Table of band gaps for crystals of three elements

The table lists the band gaps of 10 crystals of three elements, calculated with HSE06 in VASP. The geometries were taken from an earlier relaxation with PBE. Unlike the other columns, the mean atomic mass requires no calculation beyond the formula.

| crystal | structure | mean atomic mass (u) | band gap (eV) |
|---|---|---|---|
| MgZnSe2 | P4/mmm | 62 | 0.00 |
| AgInTe2 | P4/mmm | 119 | 0.00 |
| In3AsP2 | P3m1 | 80 | 0.75 |
| Si2Ge3Sn | Imm2 | 65 | 0.83 |
| Sr2ZnP2 | Ibam | 61 | 1.45 |
| CuInS2 | P6_3/mmc | 61 | 1.98 |
| Mg3Cd2O5 | R-3m | 38 | 3.12 |
| TiBrCl | P4/nmm | 54 | 3.34 |
| Cs3KCl4 | Pm-3m | 72 | 5.95 |
| HfSi2O6 | C2/c | 37 | 7.32 |

Crystals that contain indium, 3 in this table, reach a mean band gap of 0.91 eV. The remaining crystals have a mean of 3.14 eV. As a tendency, the mean atomic mass is lower for the crystals with a larger band gap. Cs3KCl4 and Sr2ZnP2 run against this tendency. The band gap is 5.95 eV for Cs3KCl4 and 1.45 eV for Sr2ZnP2, but the mean atomic mass of Cs3KCl4, 72 u, is higher than that of Sr2ZnP2, 61 u.